# Density, minimum direct gap and volume per atom: calculated values for crystals of space group C2

For 20 crystals of space group C2, the density, minimum direct gap and volume per atom were calculated with LDA in CP2K. The results are listed in the table below. The mean atomic mass is obtained from the formula alone and is not an outcome of the calculations.

```
crystal,density (g/cm³),minimum direct gap (eV),mean atomic mass (u),volume per atom (Å³)
TeSe5,5.87,0.3,87.1,24.623
Sn2CO6,5.42,2.2,38.4,11.765
Sc3Al2InN6,5.24,1.7,32.3,10.232
Cd2Sn2AsP3,5.23,0.3,78.8,25.019
Cd2Ge2AsP3,5.03,0.6,67.2,22.212
Al3Ga2As5,4.43,1.4,59.5,22.282
SnC3O8,4.30,3.1,23.6,9.088
Sc3InB2N6,4.08,0.9,29.6,12.045
B3SbO6,3.91,4.2,25.0,10.637
YScSi2O7,3.90,5.0,27.5,11.703
Sc4N3F3,3.79,2.0,27.9,12.217
SnSiO4,3.54,3.2,35.1,16.472
SnO2,3.26,2.6,50.2,25.584
B3AsO6,3.23,4.9,20.3,10.445
Al3Ga2P5,3.13,2.0,37.5,19.894
GeO2,3.11,4.1,34.9,18.614
Si2CO6,3.07,7.4,18.2,9.854
CO2,2.72,7.7,14.7,8.968
SiO2,2.01,7.3,20.0,16.523
TiO2,1.86,3.7,26.6,23.803
```

The volume per atom ranges from 8.968 Å³ for CO2 to 25.584 Å³ for SnO2. With some exceptions, the crystals with higher mean atomic masses are also those with larger volumes per atom. The tendency does not hold for Sn2CO6 and TiO2. The mean atomic mass of Sn2CO6, 38.4 u, is higher than that of TiO2, 26.6 u, but its volume per atom, 11.765 Å³, is smaller than the 23.803 Å³ of TiO2. Another exception is Sc3Al2InN6. Its mean atomic mass of 32.3 u is higher than the 20.0 u of SiO2, yet its volume per atom, 10.232 Å³, is smaller than that of SiO2 (16.523 Å³). The mean volume per atom is 9.919 Å³ for the 4 crystals that contain carbon and 17.644 Å³ for all others.